## Bulk modulus, transverse speed of sound and longitudinal speed of sound of crystals that contain copper

Calculations with PET-OMat-S, run in UPET 0.3.1, supply the bulk modulus, transverse speed of sound and longitudinal speed of sound of the 6 crystals that contain copper in the table.

<table>
<tr><th>crystal</th><th>bulk modulus (GPa)</th><th>transverse speed of sound (km/s)</th><th>longitudinal speed of sound (km/s)</th></tr>
<tr><td>In8CoCuPd2 (I4/mmm)</td><td>70</td><td>1.70</td><td>3.55</td></tr>
<tr><td>CoCu4Ag3 (Pmm2)</td><td>115</td><td>1.80</td><td>4.07</td></tr>
<tr><td>CuAgAs2S2 (Pmn2_1)</td><td>56</td><td>1.90</td><td>4.03</td></tr>
<tr><td>ZnCdCu4Ge2Se8 (Amm2)</td><td>57</td><td>2.12</td><td>4.08</td></tr>
<tr><td>Sc2CuAg (Heusler)</td><td>81</td><td>2.17</td><td>4.51</td></tr>
<tr><td>Nb2Co2CuAg (Pmna)</td><td>164</td><td>2.65</td><td>5.23</td></tr>
</table>

A higher longitudinal speed of sound usually goes with a higher transverse speed of sound, although the trend is not strict. CoCu4Ag3 and CuAgAs2S2 run against this trend: CoCu4Ag3 has the higher longitudinal speed of sound (4.07 km/s against 4.03 km/s), yet its transverse speed of sound is lower, 1.80 km/s against 1.90 km/s. Of all entries, Nb2Co2CuAg shows the highest longitudinal speed of sound (5.23 km/s), while In8CoCuPd2 shows the lowest (3.55 km/s).